For this exercise, the band gaps of 10 crystals that contain boron were calculated with evGW0@r2SCAN, using VASP, and collected in the table below. The calculations started from structures that had been relaxed with HSE06. Only the mean atomic mass was independent of the calculations, being fixed by the formula of each crystal.

```
crystal        structure  band gap (eV)  mean atomic mass (u)
InB4Sb4P             I-4          1.227                  67.6
Ga2BAs2P            Imm2          1.101                  55.2
B2SbAs                Cm          1.264                  54.6
GaBAsP               R3m          1.525                  46.6
GaBAsP              Pmm2          0.994                  46.6
ScInB2O6             R-3          6.697                  27.7
ScGaB2O6             R-3          8.088                  23.2
Mg3BN3            P4/mmm          1.949                  18.0
Na4InBH8Cl2O8      P-4m2          7.262                  17.7
Na2BH4ClO4        P4/nmm          8.409                  13.4
```

At one end of the range stood Na2BH4ClO4, with a band gap of 8.409 eV, the largest band gap in the table. At the other end stood GaBAsP (Pmm2), with 0.994 eV. Crystals with a larger band gap mostly had a lower mean atomic mass, though the tendency was not strict. This did not hold for InB4Sb4P and GaBAsP (Pmm2). Although the band gap was larger for InB4Sb4P (1.227 eV) than for GaBAsP (Pmm2) (0.994 eV), the mean atomic mass of InB4Sb4P (67.6 u) was higher than that of GaBAsP (Pmm2) (46.6 u). The 4 crystals that contain oxygen had a mean band gap of 7.614 eV, against 1.343 eV for the rest.